Volume per atom and density of states near the Fermi level for a set of crystals that contain nickel

Listed below are 9 crystals that contain nickel with their volume per atom and density of states near the Fermi level. These are calculated values, obtained with PW91 in VASP 6.6.1.

| crystal | volume per atom (Å³) | DOS within 0.2 eV of the Fermi level (states/eV per atom) |
|---|---|---|
| BeNiCu2 (P4/mmm) | 10.7 | 0.279 |
| NiB (Cmcm) | 8.1 | 0.307 |
| NiCuHg2 (P4/mmm) | 16.4 | 0.507 |
| AlNi (CsCl type) | 12.1 | 0.419 |
| Al4NiRhRu2 (R-3m) | 13.2 | 0.195 |
| InNiSi (I4mm) | 16.6 | 0.538 |
| NiGe (Pnma) | 13.8 | 0.331 |
| NiCu2Hg (P4/mmm) | 14.0 | 0.330 |
| AlNi (P2_13) | 12.4 | 0.313 |

Of the crystals in the table, InNiSi has the largest volume per atom, at 16.6 Å³, and NiB has the smallest volume per atom, at 8.1 Å³. Crystals with a higher density of states near the Fermi level tend, on the whole, to have a larger volume per atom as well. An exception can be seen in NiB, whose density of states near the Fermi level (0.307 states/eV per atom) is higher than that of Al4NiRhRu2 (0.195 states/eV per atom), while its volume per atom (8.1 Å³) is smaller than that of Al4NiRhRu2 (13.2 Å³). For NiB and AlNi (P2_13), the density of states near the Fermi level hardly differs (0.307 states/eV per atom against 0.313 states/eV per atom), while the volume per atom differs clearly (8.1 Å³ against 12.4 Å³).